Calculated formation energy and maximum atomic spin moment of crystals that contain vanadium

The formation energy and maximum atomic spin moment of 13 crystals that contain vanadium were calculated with PBE+U. The program was VASP. The results are in the table.

```
crystal,structure,formation energy (eV/atom),max. spin moment of an atom (μB)
Sr2VMn2F12,P-1,-3.44,4.7
La2VCoO6,P2_1/c,-3.03,2.7
Li4Ti5V3O16,Cm,-3.01,2.4
CaHfV2O8,I-4m2,-3.01,0.0
Rb2VTlF6,P-1,-2.96,1.9
Ba2VSbO6,I4/mmm,-2.71,1.9
RbLuV2O7,P4/mmm,-2.67,0.0
NbVMn2O7,Ima2,-2.41,4.6
V2Cr3O8,P2_1,-2.33,3.0
V2CoO5,Cc,-2.18,2.7
VCrBiO6,P4_2nm,-2.00,2.9
VIn2Ni3O8,R-3m,-1.76,1.8
V2Rh4O9,Pbam,-1.34,1.9
```

Is the formation energy related to the maximum atomic spin moment here? The table shows no clear link.